Maximum atomic spin moment, surface energy, work function and mean nearest-neighbour distance for a set of films with (10-10) faces

The data set covers 9 films with (10-10) faces. For each of them the table gives the maximum atomic spin moment, surface energy, work function and mean nearest-neighbour distance, calculated with PBEsol in the unnamed code.

| crystal | crystal structure | film | max. spin moment of an atom (μB) | surface energy (J/m²) | work function (eV) | mean nearest-neighbour distance (Å) |
|---|---|---|---|---|---|---|
| EuIn2Bi2(10-10) | P-3m1 | 13.9 Å | 6.9 | 0.55 | 4.021 | 3.071 |
| GdMgGa(10-10) | P-62m | 18.8 Å | 7.1 | 1.34 | 3.191 | 2.873 |
| Ba2TiMnSe6(10-10) | P-3m1 | 18.0 Å | 2.7 | 0.27 | 4.073 | 2.636 |
| HfMnGe(10-10) | P-62m | 5.7 Å | 2.8 | 2.48 | 3.805 | 2.521 |
| FePd(10-10) | R-3m | 3.9 Å | 3.2 | 2.00 | 4.682 | 2.464 |
| NiPd(10-10) | R-3m | 3.8 Å | 0.9 | 2.08 | 4.990 | 2.451 |
| Co3Ni2Ir(10-10) | P-3m1 | 8.8 Å | 1.9 | 2.60 | 4.894 | 2.414 |
| Ni(10-10) | hcp | 4.2 Å | 0.8 | 2.36 | 5.124 | 2.385 |
| Al2Co3Cu3(10-10) | R-3m | 3.5 Å | 1.4 | 2.16 | 4.389 | 2.324 |

On the whole, a larger work function goes with a smaller maximum atomic spin moment in this table. Compare FePd(10-10) with Ba2TiMnSe6(10-10). With 4.682 eV against 4.073 eV, FePd(10-10) has a larger work function, yet its maximum atomic spin moment of 3.2 μB is larger than the 2.7 μB of Ba2TiMnSe6(10-10). With work function values of 4.021 eV and 4.073 eV, EuIn2Bi2(10-10) and Ba2TiMnSe6(10-10) are almost alike in this respect. Their maximum atomic spin moment values, 6.9 μB and 2.7 μB, are not. The work function ranges from 3.191 eV for GdMgGa(10-10) up to 5.124 eV for Ni(10-10).